I calculated the surface energy, electron affinity, mean nearest-neighbour distance and band gap of 9 films with (11-20) faces that contain sulfur with r2SCAN, using VASP, and the table lists the results.

| crystal | crystal structure | film | surface energy (J/m²) | electron affinity (eV) | mean nearest-neighbour distance (Å) | band gap (eV) |
|---|---|---|---|---|---|---|
| Pb2SeS(11-20) | R-3m | 4.3 Å | 0.2 | 3.023 | 2.74 | 1.93 |
| Mg3HgSe2S2(11-20) | P3m1 | 4.1 Å | 0.3 | 3.345 | 2.50 | 2.96 |
| CsLiS(11-20) | P6_3/mmc | 6.4 Å | 0.4 | 1.424 | 2.64 | 2.35 |
| NaS(11-20) | P6_3/mmc | 4.5 Å | 0.4 | 1.791 | 2.42 | 2.20 |
| CdZnS2(11-20) | R3m | 5.9 Å | 0.5 | 3.710 | 2.33 | 2.46 |
| Zn3SeS2(11-20) | P3m1 | 5.8 Å | 0.5 | 3.412 | 2.30 | 2.73 |
| MnZnS2(11-20) | P3m1 | 5.8 Å | 0.5 | 3.895 | 2.30 | 1.53 |
| MgS2(11-20) | R-3m | 7.9 Å | 0.7 | 3.844 | 2.23 | 1.57 |
| NaCrS2(11-20) | R-3m | 7.1 Å | 0.9 | 4.046 | 2.44 | 0.53 |

On the whole, the mean nearest-neighbour distance is smaller where the surface energy is higher. The mean nearest-neighbour distance of NaCrS2(11-20) is larger than that of Zn3SeS2(11-20) (2.44 Å against 2.30 Å), even though NaCrS2(11-20) has the higher surface energy (0.9 J/m² against 0.5 J/m²). No crystal here exceeds the mean nearest-neighbour distance of Pb2SeS(11-20), which is 2.74 Å, and none falls below that of MgS2(11-20), which is 2.23 Å.